The table lists density of states near the Fermi level, volume per atom, density and formation energy for 16 crystals that contain nitrogen. All values were calculated with r2SCAN in the unnamed code.

| crystal | structure | DOS within 0.2 eV of the Fermi level (states/eV per atom) | volume per atom (Å³) | density (g/cm³) | formation energy (eV/atom) |
|---|---|---|---|---|---|
| Mg6Zn2BN | P4/mmm | 0.394 | 17.00 | 2.945 | −0.034 |
| In5P3N2 | R3m | 0.073 | 21.46 | 5.379 | −0.079 |
| TiCoN2 | P3m1 | 0.443 | 9.72 | 5.760 | −0.795 |
| ZrTi3N4 | I4/mmm | 0.415 | 10.22 | 5.908 | −1.888 |
| Ti2NbCN2 | I4/mmm | 0.342 | 10.14 | 6.242 | −1.483 |
| NbV3N4 | P4/mmm | 0.769 | 9.26 | 6.767 | −1.108 |
| ZrNbCN | Pmm2 | 0.695 | 12.06 | 7.233 | −0.772 |
| ZrTiMoN3 | Imm2 | 0.382 | 10.53 | 7.281 | −1.366 |
| ZrNbCN | I4_1md | 0.305 | 11.76 | 7.417 | −1.241 |
| Zr3RuN4 | I4/mmm | 0.415 | 11.59 | 7.717 | −1.352 |
| TiTaN2 | Cm | 0.550 | 12.56 | 8.486 | −1.166 |
| TaNbVN3 | P-6 | 0.228 | 10.65 | 9.529 | −1.246 |
| YTaN2 | P6_3/mmc | 0.026 | 12.05 | 10.259 | −1.643 |
| VWCN | R3m | 0.417 | 9.77 | 11.085 | −0.425 |
| Hf3InN4 | Pm-3m | 0.258 | 12.01 | 12.208 | −1.259 |
| TaWCN | Pmm2 | 0.068 | 10.61 | 15.290 | −0.749 |

Knowing the volume per atom of a crystal here says little about its formation energy. The formation energy ranges from −1.888 eV/atom for ZrTi3N4 to −0.034 eV/atom for Mg6Zn2BN. A close match in volume per atom is found for ZrNbCN (Pmm2) and YTaN2, at 12.06 Å³ and 12.05 Å³. In formation energy they are clearly apart, at −0.772 eV/atom and −1.643 eV/atom.